Screening of crystals of space group P3m1 that contain nitrogen by volume per atom and density

Using the unnamed code with PBE, we computed the volume per atom and density for a set of 13 crystals of space group P3m1 that contain nitrogen, listed in the table that follows. Unlike the other columns, the mean atomic mass is taken straight from the formula.

| crystal | volume per atom (Å³) | mean atomic mass (u) | density (g/cm³) |
|---|---|---|---|
| TiAl2N3 | 11.21 | 24 | 3.55 |
| ScAlN2 | 11.48 | 25 | 3.62 |
| LuAl3N4 | 11.67 | 39 | 5.55 |
| HfAl2N3 | 12.12 | 46 | 6.27 |
| AlRuN | 12.14 | 47 | 6.48 |
| ZrAl2N3 | 12.31 | 31 | 4.21 |
| Al3Si2N3 | 12.61 | 22 | 2.95 |
| MgGe2N3 | 12.82 | 35 | 4.57 |
| YAl2N3 | 13.05 | 31 | 3.92 |
| Hf2AlN3 | 13.56 | 71 | 8.69 |
| AlGa3N2 | 14.01 | 44 | 5.22 |
| Zn2N | 14.44 | 48 | 5.55 |
| GaIn3Sb2N2 | 21.59 | 86 | 6.59 |

Among these crystals, Hf2AlN3 has the highest density, at 8.69 g/cm³, while Al3Si2N3 has the lowest density, at 2.95 g/cm³. There is a general tendency for a higher density to come with a higher mean atomic mass, with some exceptions. An exception to this trend shows up with Zn2N and HfAl2N3. Although Zn2N has the higher mean atomic mass of the two (48 u against 46 u), its density is lower, at 5.55 g/cm³ against 6.27 g/cm³. The volume per atom of Zn2N is 14.44 Å³, compared with 12.12 Å³ for HfAl2N3. That extra room is why Zn2N ends up less dense, despite its heavier atoms. Moving down a group changes the density in a steady upward way here: TiAl2N3 3.55 g/cm³, ZrAl2N3 4.21 g/cm³, HfAl2N3 6.27 g/cm³.